The data set covers 13 indium-doped crystals. For each of them the distance to the site's neighbours and change in volume per atom were calculated in UPET with PET-OMat-S, and the results are listed in the table.

| crystal | crystal structure | defect | mean distance to neighbours (Å) | change in volume (%) |
|---|---|---|---|---|
| MgTe | R3m | In-doped, cell of 42 atoms | 2.91 | 0.806 |
| CuAu3Sn4 | P-3m1 | In-doped, cell of 32 atoms | 2.87 | -0.306 |
| Mg3ZnSe4 | Cmmm | In-doped, cell of 32 atoms | 2.81 | 1.356 |
| AlFe3 | Fm-3m | In-doped, cell of 32 atoms | 2.58 | 2.204 |
| ZnS | R3m | In-doped, cell of 36 atoms | 2.51 | 1.726 |
| MgZnO2 | R-3m | In-doped, cell of 28 atoms | 2.25 | 4.820 |
| PtN2 | Pa-3 | In-doped, cell of 48 atoms | 2.20 | 1.406 |
| ZnWO4 | P2/c | In-doped, cell of 24 atoms | 2.17 | 2.196 |
| BaSrTi2O6 | Amm2 | In-doped, cell of 30 atoms | 2.15 | 3.042 |
| ZrHfTi2O8 | Pm | In-doped, cell of 24 atoms | 2.12 | 3.626 |
| BaCu3O4 | Cmmm | In-doped, cell of 32 atoms | 2.07 | 1.822 |
| Si3N4 | P6_3/m | In-doped, cell of 28 atoms | 2.04 | 5.111 |
| Y2Si2O7 | C2/m | In-doped, cell of 33 atoms | 2.01 | 4.585 |

A larger distance to the site's neighbours mostly goes together with a smaller change in volume per atom in this set, with some exceptions. One departure from this trend is In-doped MgZnO2: its distance to the site's neighbours of 2.25 Å is larger than that of In-doped BaCu3O4 (2.07 Å), yet its change in volume per atom, 4.820 %, is larger than the 1.822 % of In-doped BaCu3O4. The distance to the site's neighbours hardly separates In-doped BaCu3O4 (2.07 Å) from In-doped Si3N4 (2.04 Å), while the change in volume per atom does: 1.822 % against 5.111 %. Among the crystals listed, the largest distance to the site's neighbours belongs to In-doped MgTe (2.91 Å) and the smallest distance to the site's neighbours to In-doped Y2Si2O7 (2.01 Å). The 6 crystals that contain oxygen have a mean distance to the site's neighbours of 2.13 Å, compared with 2.56 Å for the rest.